## Films that contain fluorine: band gap and electron affinity

Here you will find 7 films that contain fluorine, each with its band gap and electron affinity. None of these values are measured. They come from HSE06@PBE calculations run in GPAW 26.7.0. The crystal structures were relaxed beforehand with a different method, r2SCAN.

| crystal | crystal structure | film | band gap (eV) | electron affinity (eV) |
|---|---|---|---|---|
| NaMgF3(001) | Pnma | 10.7 Å | 8.2 | 1.679 |
| CaClF(11-20) | P6_3/mmc | 7.9 Å | 6.9 | 1.314 |
| NaBF4(001) | Cmcm | 10.4 Å | 10.0 | 1.063 |
| BaSrF4(100) | P4/nmm | 6.3 Å | 7.1 | 0.779 |
| Rb2SiF6(110) | Fm-3m | 11.9 Å | 8.7 | 1.144 |
| PbF2(010) | Pnma | 3.9 Å | 6.0 | 1.876 |
| LaOF(0001) | R-3m | 20.1 Å | 6.0 | 0.752 |

The largest electron affinity here is that of PbF2(010), 1.876 eV, and the smallest is that of LaOF(0001), 0.752 eV. Within this set, there is no clear link between band gap and electron affinity.